### Calculated mean nearest-neighbour distance, density of states near the Fermi level and net spin moment per atom for crystals of three elements

The table below lists mean nearest-neighbour distance, density of states near the Fermi level and net spin moment per atom for 10 crystals of three elements. These are calculated values, obtained with PBEsol using VASP.

| crystal | mean nearest-neighbour distance (Å) | DOS within 0.2 eV of the Fermi level (states/eV per atom) | net moment per atom (μB) |
|---|---|---|---|
| MnCrO4 (Cmmm) | 1.88 | 0.351 | 0.154 |
| NbCrN2 (P3m1) | 1.91 | 0.525 | 0.319 |
| MnCoB2 (Pmn2_1) | 1.96 | 0.518 | 0.466 |
| Mg3NiO4 (Pm-3m) | 2.09 | 0.194 | 0.000 |
| LaCoP3 (C2/m) | 2.27 | 0.613 | 0.114 |
| CoCuPt (half-Heusler) | 2.41 | 1.232 | 0.751 |
| CoNiPd (P-3m1) | 2.52 | 1.244 | 0.894 |
| Fe3CoAu2 (P3m1) | 2.53 | 1.264 | 1.607 |
| ErNi4Au (F-43m) | 2.55 | 2.100 | 0.620 |
| HgOs4Pb (P-6m2) | 2.58 | 1.242 | 0.256 |

At the top end of the net spin moment per atom column sits Fe3CoAu2 with 1.607 μB. At the bottom end sits Mg3NiO4 with 0.000 μB. The net spin moment per atom and the density of states near the Fermi level broadly move together here. A larger net spin moment per atom usually means a higher density of states near the Fermi level, though not in every case. An example that does not fit is MnCoB2 against LaCoP3: 0.466 μB against 0.114 μB in net spin moment per atom, but 0.518 states/eV per atom against 0.613 states/eV per atom in density of states near the Fermi level, so the density of states near the Fermi level of MnCoB2 is lower. The 5 crystals that contain cobalt have a mean net spin moment per atom of 0.766 μB, while the rest average 0.270 μB.